The table lists minimum optical phonon frequency, Fermi velocity and volume per atom for 10 crystals with the Heusler structure. All values were calculated with r2SCAN in VASP.

| crystal | min. optical phonon at Γ (cm⁻¹) | mean Fermi velocity (×10⁵ m/s) | volume per atom (Å³) |
|---|---|---|---|
| MnAlCo2 | 246 | 1.84 | 11.34 |
| MgSc2Al | 218 | 3.58 | 20.80 |
| MgIr2Si | 161 | 3.59 | 13.37 |
| TiCo2Ge | 218 | 4.27 | 12.23 |
| CuRh2Sn | 171 | 5.42 | 14.63 |
| AlFeCo2 | 253 | 6.27 | 11.31 |
| MnPt2Sb | 59 | 6.41 | 17.03 |
| CaCdPt2 | 67 | 7.16 | 18.86 |
| ScInPt2 | 62 | 8.01 | 17.61 |
| YInAu2 | 67 | 8.77 | 21.01 |

Where the minimum optical phonon frequency is higher, the Fermi velocity is mostly lower. AlFeCo2 and MgIr2Si break the trend. The minimum optical phonon frequency is higher for AlFeCo2 (253 cm⁻¹) than for MgIr2Si (161 cm⁻¹). The Fermi velocity is higher for AlFeCo2 (6.27 ×10⁵ m/s) than for MgIr2Si (3.59 ×10⁵ m/s).

The minimum optical phonon frequency is highest for AlFeCo2 (253 cm⁻¹) and lowest for MnPt2Sb (59 cm⁻¹). The crystals that contain platinum number 3. Their minimum optical phonon frequency is 63 cm⁻¹ on average, against 191 cm⁻¹ for the others.